Films with (110) faces: electron affinity, ionisation energy and minimum direct gap

The table below lists the electron affinity, ionisation energy and minimum direct gap of 10 films with (110) faces. I calculated all values with WC in SIESTA. The structures themselves come from an earlier relaxation with PBEsol.

| crystal | crystal structure | film | electron affinity (eV) | ionisation energy (eV) | minimum direct gap (eV) |
|---|---|---|---|---|---|
| TiPdSi(110) | half-Heusler | 10.3 Å | 3.74 | 3.908 | 0.2 |
| Ge3Sn(110) | C2/m | 11.9 Å, H-capped | 3.86 | 4.332 | 0.5 |
| MgSiAs2(110) | I-42d | 10.5 Å | 4.17 | 5.094 | 0.9 |
| HgSe(110) | zinc blende | 6.6 Å | 4.35 | 5.317 | 1.0 |
| HgS(110) | zinc blende | 8.4 Å | 4.38 | 5.380 | 1.0 |
| In2PN(110) | Pmc2_1 | 6.6 Å | 4.10 | 5.171 | 1.2 |
| AlAs(110) | zinc blende | 10.0 Å | 4.56 | 5.274 | 1.2 |
| GaN(110) | zinc blende | 8.1 Å | 4.11 | 5.712 | 1.7 |
| SiC(110) | zinc blende | 6.2 Å, H-capped | 2.77 | 5.182 | 2.4 |
| Sc2Si2O7(110) | C2/m | 5.1 Å | 3.21 | 6.885 | 3.7 |

Crystals with a larger minimum direct gap mostly turn out to have a higher ionisation energy as well. The rule does not hold for SiC(110) compared with HgS(110). Its minimum direct gap is larger (2.4 eV versus 1.0 eV), but its ionisation energy is lower (5.182 eV versus 5.380 eV). The minimum direct gaps range from 0.2 eV for TiPdSi(110) up to 3.7 eV for Sc2Si2O7(110).